Table of band gap and refractive index for crystals of three elements

The table lists 12 crystals of three elements. For each, it gives the band gap and refractive index. All values were calculated with r2SCAN+D3(BJ)-ATM in the unnamed code. The crystal structures were relaxed beforehand with r2SCAN.

| crystal | band gap (eV) | long-wavelength refractive index |
|---|---|---|
| Na2SO4 (Fddd) | 5.9 | 1.5 |
| SiGeO4 (C222_1) | 5.2 | 1.6 |
| Na2SeO4 (Fddd) | 4.4 | 1.5 |
| Si5GeN8 (I-4) | 4.3 | 2.1 |
| Si5SnN8 (Pm) | 3.5 | 2.1 |
| ZrTi3O8 (Pm) | 3.4 | 1.9 |
| Ge2SiN4 (Cc) | 3.2 | 2.2 |
| MgZnO2 (Pmc2_1) | 2.7 | 1.8 |
| LaNbS4 (I4_1/a) | 1.6 | 2.8 |
| InAgS2 (R-3m) | 1.4 | 2.5 |
| ScCuS2 (I-42d) | 1.3 | 2.7 |
| AgGaS2 (R-3m) | 1.2 | 2.7 |

Compare the refractive index with the band gap. Crystals with a higher refractive index mostly have a smaller band gap. This is a tendency, not a rule. Si5GeN8 and MgZnO2 break this trend. Si5GeN8 has the higher refractive index of the two, 2.1 against 1.8. Yet its band gap is larger: 4.3 eV against 2.7 eV. Averages help here. The 5 crystals that contain oxygen reach a mean refractive index of 1.7. The rest give a mean of 2.4.